For 15 crystals that contain boron, the density, formation energy and volume per atom listed here were calculated with PET-MAD-S 1.6+D3(BJ), using UPET 0.3.1. The mean atomic mass in the table is not a result of the calculations but follows from the formula.

| crystal | density (g/cm³) | mean atomic mass (u) | formation energy (eV/atom) | volume per atom (Å³) |
|---|---|---|---|---|
| InB5Sb3N3 (C2) | 4.308 | 48.01 | 0.187 | 18.5 |
| GaB5Sb3N3 (C2) | 4.048 | 44.26 | 0.150 | 18.2 |
| AlB5Sb3N3 (C2) | 3.696 | 40.69 | 0.129 | 18.3 |
| Al4B4Sb3AsN4 (P-6m2) | 3.793 | 40.46 | 0.123 | 17.7 |
| InB3P2N2 (P2_1/m) | 3.523 | 29.65 | -0.055 | 14.0 |
| AlIn2BP4 (Cm) | 4.006 | 48.92 | -0.221 | 20.3 |
| GaB2AsN2 (Cm) | 5.413 | 32.38 | -0.268 | 9.9 |
| AlGa2B3P6 (Cm) | 3.421 | 32.06 | -0.270 | 15.6 |
| AlBN2 (P-6m2) | 2.139 | 16.45 | -0.560 | 12.8 |
| GaBN2 (P-4m2) | 5.434 | 27.14 | -0.724 | 8.3 |
| AlGa2BN4 (Amm2) | 5.054 | 29.16 | -0.886 | 9.6 |
| InB5PN5 (Cm) | 2.955 | 22.49 | -0.947 | 12.6 |
| AlB3N4 (Amm2) | 3.444 | 14.43 | -1.166 | 7.0 |
| AlB7N8 (Cmm2) | 2.311 | 13.42 | -1.245 | 9.6 |
| AgBF4 (Cmcm) | 4.120 | 32.45 | -2.508 | 13.1 |

A larger volume per atom is, for the most part, accompanied by a higher mean atomic mass. An exception appears with AlBN2 and AlGa2BN4. Although AlBN2 has the larger volume per atom (12.8 Å³ against 9.6 Å³), its mean atomic mass of 16.45 u is lower than the 29.16 u of AlGa2BN4. Between AlB3N4 and AlIn2BP4 lies the full spread in volume per atom, from 7.0 Å³ to 20.3 Å³.